# Lattice parameter a and maximum zone-centre phonon frequency without LO shift across a set of crystals with the zinc-blende structure

The table gives calculated values of the lattice parameter a and maximum zone-centre phonon frequency without LO shift for 11 crystals with the zinc-blende structure. The calculations were done in VASP 6.6.1 with PBEsol.

| crystal | a (Å) | max. phonon at Γ, no LO shift (cm⁻¹) |
|---|---|---|
| AgBr | 6.136 | 115.51 |
| MnN | 4.206 | 514.68 |
| GdS | 6.149 | 252.92 |
| ZrC | 5.049 | 532.11 |
| GaSb | 6.112 | 220.05 |
| PtGe | 5.550 | 235.32 |
| AgS | 5.582 | 215.97 |
| AgTe | 6.200 | 147.51 |
| CdTe | 6.493 | 141.63 |
| ZnN | 4.519 | 424.87 |
| BaO | 5.859 | 269.90 |

Looking at the maximum zone-centre phonon frequency without LO shift, the two ends of the range are ZrC with 532.11 cm⁻¹ and AgBr with 115.51 cm⁻¹. As a rough trend, the maximum zone-centre phonon frequency without LO shift is lower for crystals whose lattice parameter a is larger. GdS and AgS go against this tendency. GdS has the larger lattice parameter a of the two (6.149 Å against 5.582 Å), but its maximum zone-centre phonon frequency without LO shift (252.92 cm⁻¹) is higher than that of AgS (215.97 cm⁻¹). Another case that does not fit is the comparison of AgTe with AgBr. Here AgTe reaches a larger lattice parameter a of 6.200 Å, compared with 6.136 Å for AgBr, and yet its maximum zone-centre phonon frequency without LO shift of 147.51 cm⁻¹ is higher than the 115.51 cm⁻¹ of AgBr. If the table is split, the 3 crystals that contain silver give a mean maximum zone-centre phonon frequency without LO shift of 159.66 cm⁻¹, and the remaining crystals give 323.94 cm⁻¹.